We calculate the volume per atom and maximum zone-centre phonon frequency without LO shift of 10 crystals that contain antimony with WC in SIESTA 5.4.2 and collect the values in the table below.

| crystal | volume per atom (Å³) | max. phonon at Γ, no LO shift (cm⁻¹) |
|---|---|---|
| AlSb (zinc blende) | 29.6 | 317.50 |
| In2SbAs (P-4m2) | 31.9 | 202.51 |
| In2SbP (P-4m2) | 30.3 | 279.23 |
| AlIn2SbAs2 (Imm2) | 28.8 | 337.28 |
| LiHgSnSb2 (P-4m2) | 29.9 | 263.10 |
| InSb (zinc blende) | 35.2 | 179.81 |
| AlInSbP (P-4m2) | 27.4 | 375.77 |
| Al2SbAs (R3m) | 26.3 | 358.40 |
| Li2CuSb (F-43m) | 15.6 | 377.09 |
| GaSb (zinc blende) | 29.2 | 223.72 |

The maximum zone-centre phonon frequency without LO shift peaks at 377.09 cm⁻¹ for Li2CuSb and bottoms out at 179.81 cm⁻¹ for InSb. Crystals with a larger volume per atom mostly have a lower maximum zone-centre phonon frequency without LO shift. In2SbP and GaSb go against this tendency: In2SbP has the larger volume per atom (30.3 Å³ against 29.2 Å³), yet its maximum zone-centre phonon frequency without LO shift is higher (279.23 cm⁻¹ against 223.72 cm⁻¹).